I ran PET-OMat-S calculations in UPET on 9 point defects in crystals that contain yttrium, and the table below collects their defect formation energy, outward shift of the neighbours and maximum shift of a host atom.

| crystal | crystal structure | defect | defect formation energy (eV) | mean outward shift of neighbours (Å) | max. shift of a host atom (Å) |
|---|---|---|---|---|---|
| YNbC2 | R-3m | Nb-on-Y antisite, cell of 28 atoms | -0.129 | -0.14 | 0.14 |
| YCdPt | I4mm | Cd vacancy, cell of 26 atoms | 0.093 | -0.12 | 1.26 |
| YRh2 | cubic Laves | Rh-on-Y antisite, cell of 24 atoms | 0.468 | -0.07 | 0.25 |
| YSc2N3 | P-3m1 | Y-on-Sc antisite (site 2 of 3), cell of 36 atoms | 0.585 | 0.06 | 0.07 |
| YCo2Ge2 | I4/mmm | Co vacancy, cell of 24 atoms | 0.709 | -0.27 | 0.28 |
| Y2Mg | R32 | Mg vacancy, cell of 23 atoms | 1.458 | 0.02 | 0.08 |
| YPt3 | Cu3Au type | Pt vacancy, cell of 31 atoms | 1.564 | -0.02 | 0.08 |
| YAl6GaIn4N12 | P1 | N vacancy (site 2 of 12), cell of 23 atoms | 2.944 | 0.01 | 0.23 |
| Y2Al4FeGe2 | I4/mmm | Y vacancy, cell of 35 atoms | 3.295 | -0.05 | 0.09 |

- Of all entries, the Cd vacancy in YCdPt shows the largest maximum shift of a host atom, 1.26 Å. At the other end is the Y-on-Sc antisite in YSc2N3, with 0.07 Å.
- Crystals with a larger maximum shift of a host atom mostly have a smaller outward shift of the neighbours, though not in every case.
- Compare the Rh-on-Y antisite in YRh2 with the Nb-on-Y antisite in YNbC2: the Rh-on-Y antisite in YRh2 has the larger maximum shift of a host atom (0.25 Å versus 0.14 Å), but an outward shift of the neighbours (-0.07 Å) that is larger than that of the Nb-on-Y antisite in YNbC2 (-0.14 Å).
- Likewise, the N vacancy in YAl6GaIn4N12 and the Y vacancy in Y2Al4FeGe2 do not follow the pattern. The larger maximum shift of a host atom belongs to the N vacancy in YAl6GaIn4N12 (0.23 Å vs. 0.09 Å for the Y vacancy in Y2Al4FeGe2), while the outward shift of the neighbours of the N vacancy in YAl6GaIn4N12, 0.01 Å, is larger than that of the Y vacancy in Y2Al4FeGe2, -0.05 Å.

All defects are neutral. Their energies refer to atoms exchanged with the pure elements.